### Computed band gaps for crystals of space group P1

Here are 7 crystals of space group P1. Their band gaps were calculated with PBE+D3(BJ) in Quantum ESPRESSO. Relaxation was done separately, with PBE. Mean atomic mass comes straight from the formula, not from the calculations.

```
crystal         mean atomic mass (u)  band gap (eV)
Na2Li2B2O5                      14.7           4.09
Li2Al2SiGe3O12                  25.3           3.64
SiGeSnO6                        35.0           2.89
Si2Ge3SnN8                      36.1           1.81
In4As2PN                        81.8           0.00
Bi6Sb2AsPCl2O8                  90.1           1.01
CsSrBr3                         92.0           4.18
```

The band gap says little about the mean atomic mass here. At 4.18 eV, the band gap of CsSrBr3 is the largest here. The band gap of In4As2PN, 0.00 eV, is the smallest.